Below, the table shows the density of states near the Fermi level, density, mean nearest-neighbour distance and formation energy of 9 crystals that contain ruthenium, as we calculate them with r2SCAN in VASP.

| crystal | structure | DOS within 0.2 eV of the Fermi level (states/eV per atom) | density (g/cm³) | mean nearest-neighbour distance (Å) | formation energy (eV/atom) |
|---|---|---|---|---|---|
| Ba2RuSnO6 | P4/mmm | 0.192 | 7.2 | 2.20 | −2.246 |
| RuBiO3 | R3m | 0.647 | 9.0 | 2.05 | −0.983 |
| Ir3RuSi3Ge | R3 | 0.537 | 12.8 | 2.50 | −0.445 |
| TiRuCN | P6_3mc | 0.415 | 6.8 | 1.99 | −0.411 |
| TaRuCN | P6_3mc | 0.180 | 10.2 | 2.02 | −0.177 |
| Ru3Mo2 | P3m1 | 0.884 | 11.4 | 2.68 | 0.098 |
| AlRuMo2 | Heusler | 1.208 | 8.9 | 2.68 | 0.169 |
| CrRuCN | P6_3mc | 0.677 | 8.1 | 1.99 | 0.187 |
| Pd3Ru | Cu3Au type | 1.470 | 12.0 | 2.74 | 0.228 |

Crystals with a higher density of states near the Fermi level tend to have a larger mean nearest-neighbour distance as well. Compared with Ba2RuSnO6, CrRuCN goes against the trend. It has a higher density of states near the Fermi level, 0.677 states/eV per atom instead of 0.192 states/eV per atom, and still its mean nearest-neighbour distance of 1.99 Å is smaller than the 2.20 Å of Ba2RuSnO6.